Overview of defect formation energy, maximum shift of a host atom and gap between filled and empty levels in oxygen interstitials

For 18 oxygen interstitials, the table gives the defect formation energy, maximum shift of a host atom and gap between filled and empty levels calculated with r2SCAN in the unnamed code.

```
crystal	crystal structure	defect	defect formation energy (eV)	max. shift of a host atom (Å)	gap between filled and empty levels (eV)
BPO4	I-4	O interstitial, cell of 49 atoms	2.866	0.72	5.64
Li2SiO3	Cmc2_1	O interstitial, cell of 49 atoms	2.090	0.72	4.75
LiAlO2	P4_12_12	O interstitial, cell of 33 atoms	1.704	0.87	4.62
NaMgF3	Pnma	O interstitial, cell of 41 atoms	3.296	1.08	4.41
LaY3O6	P3m1	O interstitial, cell of 31 atoms	0.599	0.77	4.31
MgO	wurtzite	O interstitial, cell of 37 atoms	1.499	0.77	4.04
SrMoO4	I4_1/a	O interstitial, cell of 25 atoms	1.377	0.61	3.49
Y2CN2O2	P6_3/mmc	O interstitial, cell of 43 atoms	0.754	0.96	3.45
Ba2TaBiO6	R-3	O interstitial, cell of 41 atoms	0.752	0.77	3.10
Ba2ZrTiO6	Pmm2	O interstitial, cell of 41 atoms	1.231	0.69	2.87
MnCO3	R-3c	O interstitial, cell of 41 atoms	2.616	0.74	2.80
Ga4CdO7	C2/c	O interstitial, cell of 25 atoms	1.714	0.77	2.67
ScGa5N6	R3	O interstitial, cell of 25 atoms	0.718	0.61	2.38
AlGaIn2N4	I-4	O interstitial, cell of 33 atoms	0.934	0.64	1.23
ZnHg2Te3	C2	O interstitial, cell of 25 atoms	-0.988	0.40	0.82
MgZn2Cd3O6	P3m1	O interstitial, cell of 37 atoms	0.993	0.59	0.63
Sc4AlN5	R-3m	O interstitial, cell of 41 atoms	0.753	0.41	0.44
TiPtSn	half-Heusler	O interstitial, cell of 25 atoms	-0.476	0.21	0.40
```

Gap between filled and empty levels and maximum shift of a host atom tend to rise together here: a larger maximum shift of a host atom mostly comes with a larger gap between filled and empty levels. Against the tendency, the O interstitial in Y2CN2O2 has a larger maximum shift of a host atom than the O interstitial in BPO4 (0.96 Å against 0.72 Å) and still a gap between filled and empty levels that is smaller, 3.45 eV against 5.64 eV.

The O interstitial in Ga4CdO7 and the O interstitial in SrMoO4 also run against the trend. With 0.77 Å against 0.61 Å, the O interstitial in Ga4CdO7 has the larger maximum shift of a host atom, but its gap between filled and empty levels of 2.67 eV is smaller than the 3.49 eV found for the O interstitial in SrMoO4. Maximum shift of a host atom averages 0.75 Å among the 12 crystals that contain oxygen and 0.56 Å among the others.

All defects are taken as neutral, with energies referred to atoms exchanged with the pure elements.